We calculated the mean nearest-neighbour distance and density of 13 crystals that contain yttrium with PET-OMat-S, using UPET. The results are collected in the table. The mean atomic mass column needs no calculation, since it follows from the formula alone.

| crystal | structure | mean nearest-neighbour distance (Å) | density (g/cm³) | mean atomic mass (u) |
|---|---|---|---|---|
| YH3 | Fm-3m | 2.238 | 4.42 | 22.98 |
| YAl2GaN4 | C2/m | 2.066 | 5.36 | 33.58 |
| YScAlN3 | C2/c | 2.146 | 4.78 | 33.81 |
| NaYO2 | R-3m | 2.361 | 4.22 | 35.97 |
| YZnSiN3 | Cc | 1.875 | 4.92 | 37.40 |
| YSc2InO6 | R32 | 2.093 | 5.07 | 38.96 |
| YAl2InN4 | Cmmm | 2.241 | 5.63 | 39.21 |
| YIn3N4 | C2/m | 2.334 | 7.53 | 61.17 |
| YAlGe | Cmcm | 2.805 | 5.10 | 62.84 |
| YGa5Co | P4/mmm | 2.627 | 6.74 | 70.92 |
| Y2AlRe2Sb | Amm2 | 2.741 | 9.10 | 116.50 |
| Y2Au2GeSn | P3m1 | 2.833 | 9.36 | 127.18 |
| YPt2Pb2 | I4/mmm | 2.883 | 11.84 | 178.69 |

The largest mean nearest-neighbour distance in the table belongs to YPt2Pb2, at 2.883 Å. The smallest belongs to YZnSiN3, at 1.875 Å. There is a tendency for the mean atomic mass to be higher when the mean nearest-neighbour distance is larger. One exception is YH3. Its mean nearest-neighbour distance is larger than that of YZnSiN3 (2.238 Å against 1.875 Å), and still its mean atomic mass, at 22.98 u, is lower than that of YZnSiN3, at 37.40 u. We also find the tendency broken for NaYO2 relative to YSc2InO6. Even though the mean nearest-neighbour distance of NaYO2 is larger (2.361 Å, against 2.093 Å for YSc2InO6), the computed mean atomic mass of NaYO2, 35.97 u, is lower than the 38.96 u obtained for YSc2InO6. With a mean nearest-neighbour distance of 2.805 Å for YAlGe and 2.833 Å for Y2Au2GeSn, the two are almost equal in mean nearest-neighbour distance. Their mean atomic mass, however, differs clearly: 62.84 u against 127.18 u.